# Calculated ionisation energy and electron affinity for films that contain silicon

The table below lists the ionisation energy and electron affinity of 10 films that contain silicon, all calculated with HSE06 in VASP. Structural relaxation was done separately, with PBEsol, before any of these values were calculated.

```
crystal         crystal structure              film  ionisation energy (eV)  electron affinity (eV)
TiSiO4(110)                  Imm2             4.9 Å                    7.03                   5.322
Mg2SiSnN4(100)                I-4            11.8 Å                    5.74                   5.017
SiGeSn(100)                  C2/m  12.4 Å, H-capped                    4.75                   3.646
SiGe3(010)                   Imm2   6.5 Å, H-capped                    4.93                   3.349
Si3GeSn2(100)                Imm2   4.1 Å, H-capped                    5.28                   3.103
SiGe(110)             zinc blende   7.9 Å, H-capped                    4.99                   3.091
Si2Ge(100)                   C2/m   5.8 Å, H-capped                    5.30                   3.046
SiGeSn2(11-20)                R3m   4.3 Å, H-capped                    5.32                   2.903
Si2GeSn(11-20)                R3m   4.1 Å, H-capped                    5.42                   2.648
Si3Sn(11-20)                 P3m1   4.0 Å, H-capped                    5.95                   2.444
```

The electron affinity ranges from 2.444 eV for Si3Sn(11-20) up to 5.322 eV for TiSiO4(110). The ionisation energy and the electron affinity don't appear to be related in any obvious way here. Taking the 7 crystals that contain germanium as one group, their mean electron affinity is 3.112 eV, while the other crystals average 4.261 eV.